Calculated surface energy and mean nearest-neighbour distance of films with (110) faces

Here are the surface energy and mean nearest-neighbour distance I calculated for 9 films with (110) faces, using PET-OMAD-S as implemented in UPET.

| crystal | crystal structure | film | surface energy (J/m²) | mean nearest-neighbour distance (Å) |
|---|---|---|---|---|
| SnSiO4(110) | I4_1/amd | 4.6 Å | 1.2 | 1.738 |
| AlAs(110) | zinc blende | 14.1 Å | 0.8 | 2.443 |
| RuGe(110) | CsCl type | 8.5 Å | 1.4 | 2.532 |
| Li2ScAg2(110) | C2/m | 10.4 Å | 1.0 | 2.684 |
| Ti2Ag(110) | I4/mmm | 16.1 Å | 1.9 | 2.782 |
| LaSb2(110) | Cmce | 6.7 Å | 0.6 | 3.037 |
| LiBi(110) | P4/mmm | 14.2 Å | 0.5 | 3.065 |
| KHg2(110) | Imma | 10.8 Å | 0.3 | 3.142 |
| LaMg3(110) | Fm-3m | 10.5 Å | 0.7 | 3.157 |

- No crystal in the table has a mean nearest-neighbour distance above that of LaMg3(110), which is 3.157 Å, or below that of SnSiO4(110), which is 1.738 Å.
- The surface energy tends to move opposite to the mean nearest-neighbour distance, in the sense that crystals whose mean nearest-neighbour distance is larger mostly have a lower surface energy.
- Ti2Ag(110) and AlAs(110) go against the trend. With a mean nearest-neighbour distance of 2.782 Å, Ti2Ag(110) lies above AlAs(110) at 2.443 Å, while its surface energy is higher, at 1.9 J/m² against 0.8 J/m².